The following entries cover 11 crystals that contain tantalum. Their Debye temperature and longitudinal speed of sound are calculated values, obtained with PBE in CP2K 2026.2. The column of mean atomic mass is fixed by the formula of each crystal and is not a computed result.

```
crystal          structure  elastic Debye temperature (K)  longitudinal speed of sound (km/s)  mean atomic mass (u)
TaTe4               P4/mcc                            168                               2.780                138.27
TaNbTe8               P422                            175                               2.884                129.47
TaGe             rock salt                            292                               4.487                126.79
TaNbMo2               Pmmm                            333                               5.288                116.44
TaNb3                Fm-3m                            248                               4.667                114.92
TaC                WC type                            462                               5.858                 96.48
ZrTaSi2               Pmmm                            375                               5.406                 82.09
TaMnAlCo             F-43m                            494                               6.091                 80.45
LuTaO4            I4_1/amd                            290                               4.743                 69.99
SrTaO3    cubic perovskite                            461                               6.124                 63.31
K2TaNbO6             Fm-3m                            641                               7.720                 44.80
```

On the whole, the Debye temperature is higher where the longitudinal speed of sound is higher. The tendency does not hold for TaNb3 and TaGe. With a longitudinal speed of sound of 4.667 km/s, TaNb3 exceeds TaGe (4.487 km/s), while its Debye temperature of 248 K is lower than the 292 K of TaGe. The Debye temperature is highest for K2TaNbO6 and lowest for TaTe4, the two values being 641 K and 168 K.